## Band gap and effective hole mass for a set of crystals of four elements

Given: the band gap and effective hole mass of 9 crystals of four elements, as calculated with PBE+rVV10L in VASP. A separate method, PBE+D3(BJ), was used to relax the structures first.

| crystal | band gap (eV) | hole mass (mₑ) |
|---|---|---|
| GaIn3Se3S (P3m1) | 0.396 | 0.14 |
| Bi3SbTe3Se3 (Pm) | 0.309 | 0.10 |
| ZrHf2TiS8 (P2/m) | 0.310 | 0.55 |
| AlInSeS (Pm) | 1.153 | 0.35 |
| Sc3SbTe3Se3 (Pm) | 0.690 | 0.33 |
| AlPSe2S2 (P-4) | 1.614 | 0.94 |
| YAgI2F2 (R3m) | 0.874 | 0.66 |
| LiYI2F2 (R3m) | 1.464 | 0.76 |
| YBi2SbS6 (Cm) | 0.955 | 0.93 |

Of these, AlPSe2S2 has the largest effective hole mass (0.94 mₑ) and Bi3SbTe3Se3 the smallest effective hole mass (0.10 mₑ). As a tendency, the effective hole mass is larger where the band gap is larger. AlInSeS breaks this tendency: its band gap is larger than that of YAgI2F2 (1.153 eV against 0.874 eV), yet its effective hole mass is smaller (0.35 mₑ against 0.66 mₑ). Likewise, Sc3SbTe3Se3 has a larger band gap than ZrHf2TiS8, 0.690 eV compared with 0.310 eV, and still its effective hole mass is smaller, 0.33 mₑ compared with 0.55 mₑ. The band gap of Bi3SbTe3Se3, 0.309 eV, is close to that of ZrHf2TiS8, 0.310 eV. The effective hole mass is not: 0.10 mₑ for Bi3SbTe3Se3, 0.55 mₑ for ZrHf2TiS8.